### Crystals with the half-Heusler structure: density of states near the Fermi level, maximum zone-centre phonon frequency without LO shift and band gap

Calculations with r2SCAN in GPAW 26.7.0 gave density of states near the Fermi level, maximum zone-centre phonon frequency without LO shift and band gap for 11 crystals with the half-Heusler structure, as tabulated below.

| crystal | DOS within 0.2 eV of the Fermi level (states/eV per atom) | max. phonon at Γ, no LO shift (cm⁻¹) | band gap (eV) |
|---|---|---|---|
| LiPtSi | 0.42 | 431.7 | 0.000 |
| LiMgSn | 0.40 | 392.0 | 0.000 |
| MgCuSb | 0.10 | 214.0 | 0.000 |
| MgCuSn | 0.33 | 229.3 | 0.000 |
| LiMgAl | 0.47 | 408.2 | 0.000 |
| InCuPt | 0.38 | 211.6 | 0.000 |
| NiCuPt | 1.03 | 255.3 | 0.000 |
| MgAuSb | 0.14 | 194.5 | 0.000 |
| AlAgGe | 0.19 | 226.2 | 0.000 |
| MgNiBi | 0.48 | 229.5 | 0.000 |
| LiMgHg | 0.45 | 371.6 | 0.000 |

Crystals with a higher density of states near the Fermi level mostly have a higher maximum zone-centre phonon frequency without LO shift as well. NiCuPt and LiPtSi do not fit this pattern. Density of states near the Fermi level is higher for NiCuPt (1.03 states/eV per atom against 0.42 states/eV per atom), while its maximum zone-centre phonon frequency without LO shift is lower (255.3 cm⁻¹ against 431.7 cm⁻¹). Averaged over the 4 crystals that contain lithium, maximum zone-centre phonon frequency without LO shift is 400.9 cm⁻¹. Over the other crystals it is 222.9 cm⁻¹. Of all entries, LiPtSi shows the highest maximum zone-centre phonon frequency without LO shift and MgAuSb the lowest: 431.7 cm⁻¹ against 194.5 cm⁻¹.